Crystals of space group Pnnm and their lattice parameter b, lattice parameter c and mean nearest-neighbour distance

Listed below are 6 crystals of space group Pnnm together with their lattice parameter b, lattice parameter c and mean nearest-neighbour distance. These values were obtained from calculations with PET-OMAD-S+D3(BJ) performed in UPET. The mean atomic mass required no calculation of the crystal and was obtained from the formula alone.

| crystal | b (Å) | c (Å) | mean nearest-neighbour distance (Å) | mean atomic mass (u) |
|---|---|---|---|---|
| OsAs2 | 6.15 | 2.9664 | 2.4215 | 113.36 |
| RuAs2 | 6.13 | 2.9200 | 2.4136 | 83.64 |
| FeAs2 | 5.86 | 2.8075 | 2.3072 | 68.56 |
| OsS2 | 5.57 | 3.5862 | 2.2904 | 84.78 |
| RuS2 | 5.54 | 3.5368 | 2.2357 | 55.06 |
| FeS2 | 5.29 | 3.3150 | 2.1737 | 39.99 |

Sorted by lattice parameter b, the crystals stood in exactly the same order as when sorted by mean nearest-neighbour distance, without exception.